The minimum direct gaps of 15 crystals that contain arsenic were calculated with PBEsol+D3(BJ) by means of Quantum ESPRESSO. The values are reported in the table below. Relaxation of the crystal structures had been carried out with r2SCAN before the present calculations were made. The mean atomic mass given in the table is not a result of the calculations but follows directly from the formula.

| crystal | mean atomic mass (u) | minimum direct gap (eV) |
|---|---|---|
| RbAsF6 (R-3) | 34 | 5.551 |
| MgSiAs2 (I-42d) | 51 | 1.117 |
| Al3SbAs2 (P3m1) | 59 | 0.649 |
| Ga2AsP (P-4m2) | 61 | 1.006 |
| Al2InSbAs2 (Imm2) | 73 | 0.375 |
| MgGeAs2 (I-42d) | 62 | 0.685 |
| Ga5As3P2 (Imm2) | 64 | 0.846 |
| Al2AsP (P-4m2) | 40 | 1.327 |
| AlIn3As2P2 (Pmm2) | 73 | 0.458 |
| Al3Ga2Sb4As (Imm2) | 78 | 0.427 |
| Ga3InAs2P2 (Cm) | 67 | 0.611 |
| MgSnAs2 (I-42d) | 73 | 0.467 |
| Al3Ga2AsP4 (Imm2) | 42 | 1.444 |
| AlIn2AsP2 (P3m1) | 66 | 0.538 |
| AlAs (zinc blende) | 51 | 1.882 |

Among the crystals listed, RbAsF6 has the largest minimum direct gap, at 5.551 eV, whereas the smallest minimum direct gap, 0.375 eV, belongs to Al2InSbAs2. The minimum direct gap tends to be smaller where the mean atomic mass is higher. An exception is provided by Ga5As3P2 and Al3SbAs2. The mean atomic mass is higher for Ga5As3P2, at 64 u compared with 59 u, yet the minimum direct gap of Ga5As3P2 is larger, at 0.846 eV compared with 0.649 eV. Another deviation is observed for AlAs and Al2AsP. Of the two, the higher mean atomic mass belongs to AlAs, at 51 u against 40 u, whereas the minimum direct gap of AlAs is larger, at 1.882 eV against 1.327 eV. In the series MgSiAs2 1.117 eV, MgGeAs2 0.685 eV, MgSnAs2 0.467 eV, in which a single element is replaced by the next one down its group, the minimum direct gap falls at each step.